Computed basal-plane thermal expansion coefficient at 300 K and Young's modulus for crystals of space group P4/mmm

The table below lists 16 crystals of space group P4/mmm with their basal-plane thermal expansion coefficient at 300 K and Young's modulus, all calculated with PBEsol in Quantum ESPRESSO 7.5.

```
crystal,basal-plane thermal expansion coefficient at 300 K (×10⁻⁶/K),Young's modulus (GPa)
TaMo3,4.59,305.9
ZrTaC2,5.74,511.6
HfTiCN,5.98,481.6
IrRu,6.04,609.4
NbAlRu2,6.48,306.2
Hf3TiN4,6.99,433.0
NbIr,7.40,307.7
ZrHfGe2,8.08,134.6
GaAlN2,8.92,441.4
TaAu,8.93,219.2
Al2NiRu,9.43,276.1
NbRh,9.65,241.0
ScAlN2,10.41,423.4
CoRuSi2,14.72,239.8
K2PtCl4,30.86,21.4
K2NiCl4,34.56,22.5
```

TaMo3 sits at the low end with a basal-plane thermal expansion coefficient at 300 K of 4.59 ×10⁻⁶/K, and K2NiCl4 at the high end with 34.56 ×10⁻⁶/K. There is a tendency for the basal-plane thermal expansion coefficient at 300 K to be smaller where the Young's modulus is higher. Compare GaAlN2 with TaMo3: at 441.4 GPa against 305.9 GPa, the Young's modulus of GaAlN2 is higher, while its basal-plane thermal expansion coefficient at 300 K of 8.92 ×10⁻⁶/K is larger than the 4.59 ×10⁻⁶/K of TaMo3. The comparison of ScAlN2 with ZrHfGe2 likewise goes against the trend. The Young's modulus of ScAlN2 is higher (423.4 GPa vs. 134.6 GPa), yet the basal-plane thermal expansion coefficient at 300 K of ScAlN2 is larger (10.41 ×10⁻⁶/K vs. 8.08 ×10⁻⁶/K).